We look at 9 point defects in crystals that contain arsenic. Their change in volume per atom, distance to the site's neighbours and maximum gap near the Fermi level were calculated with r2SCAN. The code was VASP.

```
crystal      crystal structure                                           defect  change in volume (%)  mean distance to neighbours (Å)  max. gap near the Fermi level (eV)
Ga2AsP                      Cm                                           25% Si                  -0.5                           2.3851                               0.999
B5As2P3                   Imm2                                          16.7% S                   0.1                           2.0327                               1.065
InAs                     I-4m2  25% Cd, −1.5% biaxial strain in the (001) plane                   0.2                           2.6321                               0.236
B6AsP5                      Cm                       Si-doped, cell of 36 atoms                   0.4                           2.0162                               1.275
ZnBeSi2As4                 I-4                       Hg-doped, cell of 32 atoms                   1.5                           2.5639                               1.364
AlAs                  wurtzite                                           25% Ge                   2.3                           2.4809                               0.205
Al2In2Sb3As                 Pm                       Te-doped, cell of 32 atoms                   2.5                           2.8535                               0.479
K2Mg2SbAs                 C2/c                       Te-doped, cell of 24 atoms                   2.9                           2.9820                               1.762
Al5GaAs6                    Cm                                           10% Pb                   3.3                           2.7549                               0.589
```

The largest distance to the site's neighbours in the table belongs to Te-doped K2Mg2SbAs. The smallest belongs to Si-doped B6AsP5. Compare change in volume per atom and distance to the site's neighbours. In most cases, the crystal with the larger change in volume per atom also has the larger distance to the site's neighbours.

The tendency does not hold for Si-doped B6AsP5 and Ga2AsP with 25% Si. The change in volume per atom is 0.4 % for Si-doped B6AsP5 and -0.5 % for Ga2AsP with 25% Si. The distance to the site's neighbours is 2.0162 Å for Si-doped B6AsP5 and 2.3851 Å for Ga2AsP with 25% Si, so smaller for Si-doped B6AsP5. Split the table in two. The 3 crystals that contain phosphorus have a mean distance to the site's neighbours of 2.1447 Å. The rest have a mean of 2.7112 Å.